**Exercise on crystals that contain silicon: densities of states near the Fermi level**

Using VASP 6.6.1 at the MS2 level, we computed the densities of states near the Fermi level of 8 crystals that contain silicon. The table collects these results. Each crystal structure was first relaxed with PBEsol, and the calculations started from these geometries. Unlike the other values, the mean atomic mass needs no calculation beyond the formula.

| crystal | structure | DOS within 0.2 eV of the Fermi level (states/eV per atom) | mean atomic mass (u) |
|---|---|---|---|
| Fe2NiMo2Si4 | P3m1 | 0.807 | 52.7 |
| Ni6Si2Ge | P-6 | 0.311 | 53.4 |
| Zr3HfSi4 | Pm | 0.238 | 70.6 |
| Mn2Ni4AuSi | R-3m | 0.682 | 71.2 |
| TaSiAs | P4/nmm | 0.240 | 94.7 |
| Pd2SiGe | Pmn2_1 | 0.279 | 78.4 |
| Pt4Si3Ge | Pm | 0.226 | 117.2 |
| Pt2SiGe | Pmn2_1 | 0.229 | 122.7 |

Of the crystals in the table, Fe2NiMo2Si4 has the highest density of states near the Fermi level, 0.807 states/eV per atom, and Pt4Si3Ge has the lowest, 0.226 states/eV per atom. Compare the mean atomic mass with the density of states near the Fermi level: where the first is higher, the second is usually lower. The tendency does not hold for Pd2SiGe and Zr3HfSi4. The mean atomic mass of Pd2SiGe is higher, 78.4 u against 70.6 u, but its density of states near the Fermi level, 0.279 states/eV per atom, is higher than that of Zr3HfSi4, 0.238 states/eV per atom. Split the table into the 3 crystals that contain nickel and the rest. The mean density of states near the Fermi level is 0.600 states/eV per atom in the first group and 0.242 states/eV per atom in the second. Although Zr3HfSi4 and Mn2Ni4AuSi agree closely in mean atomic mass (70.6 u and 71.2 u), the density of states near the Fermi level of Zr3HfSi4 is 0.238 states/eV per atom and that of Mn2Ni4AuSi is 0.682 states/eV per atom.